## Films that contain oxygen: computed minimum direct gap, ionisation energy and electron affinity

The table below gives the minimum direct gap, ionisation energy and electron affinity of 10 films that contain oxygen, all calculated with PBEsol in GPAW with local orbitals. The structures used here were relaxed beforehand with PBE.

| crystal | crystal structure | film | minimum direct gap (eV) | ionisation energy (eV) | electron affinity (eV) |
|---|---|---|---|---|---|
| Zr3Ti3S4O8(001) | – | 8 Å, S at the surface | 1.332 | 6.84 | 5.5 |
| Zr3Ti3Se4O8(001) | – | 8 Å, Se at the surface | 0.902 | 6.18 | 5.3 |
| ZnO(10-10) | wurtzite | 5.7 Å | 1.306 | 6.01 | 4.7 |
| TiO2(001) | C2/m | 12.7 Å | 2.670 | 7.00 | 4.6 |
| SiO2(0001) | – | 7 Å, O at the surface | 3.740 | 8.20 | 4.5 |
| HfTiO4(010) | P2_1/m | 3.6 Å | 3.815 | 7.92 | 4.3 |
| ZrTiO4(001) | – | 8 Å, O at the surface | 2.288 | 6.24 | 4.0 |
| Si2SO3(0001) | – | 7 Å, S at the surface | 2.947 | 6.83 | 3.9 |
| Si2SeO3(0001) | – | 7 Å, Se at the surface | 2.486 | 6.13 | 3.6 |
| Si2N2O(010) | Cmc2_1 | 5.5 Å | 2.935 | 6.19 | 3.4 |

There is a tendency for the minimum direct gap to be larger in crystals whose ionisation energy is higher. Zr3Ti3S4O8(001) and Si2N2O(010) go against this. The ionisation energy of Zr3Ti3S4O8(001) is higher (6.84 eV against 6.19 eV), but its minimum direct gap is smaller (1.332 eV against 2.935 eV).

Of the crystals in the table, HfTiO4(010) has the largest minimum direct gap, 3.815 eV, and Zr3Ti3Se4O8(001) the smallest minimum direct gap, 0.902 eV. Averaged over the 3 crystals that contain zirconium, the minimum direct gap is 1.507 eV, against 2.843 eV for the rest.